Calculated transverse speed of sound and bulk modulus of crystals of space group P-31m

The table lists the calculated transverse speed of sound and bulk modulus of 8 crystals of space group P-31m, obtained at the SevenNet-l3i5 level with SevenNet.

```
crystal      transverse speed of sound (km/s)  bulk modulus (GPa)
Y6O                                     1.271               36.20
Sc6O                                    3.524              137.10
SrSb2O6                                 2.911               89.38
SrBi2O6                                 2.161               67.43
Ag2Pd7                                  2.023              150.38
Zr10AlIn6Sn                             1.935               96.44
Zr10AlSi6Sn                             2.709              122.15
Ag2Au7                                  0.934              124.01
```

At one end of the range was Ag2Pd7, with a bulk modulus of 150.38 GPa. At the other was Y6O, with 36.20 GPa. There was no obvious pattern connecting the transverse speed of sound to the bulk modulus in this set. Averaged over the 4 crystals that contain oxygen, the bulk modulus came to 82.53 GPa. For the others it was 123.25 GPa.